Calculations with SevenNet-l3i5+D3(BJ) in SevenNet 0.13.0 were carried out for 9 crystals of three elements. The table lists the resulting mean nearest-neighbour distance, density and longitudinal speed of sound.

| crystal | mean nearest-neighbour distance (Å) | density (g/cm³) | longitudinal speed of sound (km/s) |
|---|---|---|---|
| ZrHf3O8 (C222) | 2.06 | 7.4 | 5.732 |
| ZrHfO4 (P2_1/c) | 2.09 | 7.2 | 6.780 |
| ScInN2 (Imma) | 2.27 | 6.5 | 6.958 |
| In3As2P (C2) | 2.59 | 5.3 | 4.149 |
| Li9Bi2Sb (Immm) | 2.80 | 4.8 | 3.763 |
| GaIn4P5 (I-4) | 2.46 | 4.7 | 4.825 |
| Na3AsSe3 (R3c) | 2.64 | 3.8 | 3.192 |
| Ti2SN2 (Cmc2_1) | 1.97 | 3.1 | 4.443 |
| Rb3Cr2Cl9 (P6_3/mmc) | 2.57 | 3.0 | 2.863 |

The highest longitudinal speed of sound in the table belonged to ScInN2, at 6.958 km/s, and the lowest to Rb3Cr2Cl9, at 2.863 km/s. A higher longitudinal speed of sound mostly went together with a higher density. ScInN2 and ZrHf3O8 went against this trend. ScInN2 had the higher longitudinal speed of sound of the two (6.958 km/s against 5.732 km/s), yet its density was lower: 6.5 g/cm³ against 7.4 g/cm³.